Density and mean nearest-neighbour distance of selected crystals that contain iron

Below, 8 crystals that contain iron with their density and mean nearest-neighbour distance, each value calculated at the CHGNet 0.3.0 level in the chgnet package.

```
crystal,structure,density (g/cm³),mean nearest-neighbour distance (Å)
V2FeRu,P4/mmm,8.42,2.5205
MnFeCoPt,P4mm,11.59,2.5202
FeCo3,R-3m,8.90,2.4735
Mn2FeNi,P2/m,8.70,2.4539
MnAlFe2,Heusler,7.08,2.4518
MnFe4B2P,I4/mcm,7.19,2.0798
Fe2OF3,Amm2,4.16,1.9790
TiFeO3,R3c,4.65,1.9215
```

- The largest mean nearest-neighbour distance in the table belongs to V2FeRu (2.5205 Å), the smallest to TiFeO3 (1.9215 Å).
- There is a positive tendency between density and mean nearest-neighbour distance. Where the density is higher, the mean nearest-neighbour distance is mostly larger too.
- FeCo3 goes against this: its density is higher than that of V2FeRu (8.90 g/cm³ against 8.42 g/cm³), yet its mean nearest-neighbour distance is smaller (2.4735 Å against 2.5205 Å).